## Crystals that contain lanthanum and their calculated density, effective hole mass, band gap and mean nearest-neighbour distance

The density, effective hole mass, band gap and mean nearest-neighbour distance of 6 crystals that contain lanthanum were calculated with MS2, using VASP, and are collected in the table.

```json
[
  {"crystal": "LaScO3", "structure": "P-6m2", "density (g/cm³)": 4.143, "hole mass (mₑ)": 1.54, "band gap (eV)": 1.754, "mean nearest-neighbour distance (Å)": 2.2244},
  {"crystal": "KLaZr2O6", "structure": "I-42m", "density (g/cm³)": 5.479, "hole mass (mₑ)": 1.35, "band gap (eV)": 4.008, "mean nearest-neighbour distance (Å)": 2.2006},
  {"crystal": "LaYH6O6", "structure": "P-6", "density (g/cm³)": 4.209, "hole mass (mₑ)": 1.06, "band gap (eV)": 4.063, "mean nearest-neighbour distance (Å)": 1.1853},
  {"crystal": "LaLuO3", "structure": "R-3c", "density (g/cm³)": 8.211, "hole mass (mₑ)": 0.97, "band gap (eV)": 4.177, "mean nearest-neighbour distance (Å)": 2.2168},
  {"crystal": "LaScO3", "structure": "R-3c", "density (g/cm³)": 5.779, "hole mass (mₑ)": 0.87, "band gap (eV)": 4.555, "mean nearest-neighbour distance (Å)": 2.1469},
  {"crystal": "LaYO3", "structure": "R-3c", "density (g/cm³)": 5.978, "hole mass (mₑ)": 0.98, "band gap (eV)": 4.728, "mean nearest-neighbour distance (Å)": 2.2532}
]
```

For the majority of entries, a larger band gap is accompanied by a higher density. LaYH6O6 and KLaZr2O6 run counter to this trend. The band gap is 4.063 eV for LaYH6O6 and 4.008 eV for KLaZr2O6, whereas the density is 4.209 g/cm³ and 5.479 g/cm³, so that the density of LaYH6O6 is lower despite its larger band gap. The density ranges from 4.143 g/cm³ for LaScO3 (P-6m2) to 8.211 g/cm³ for LaLuO3.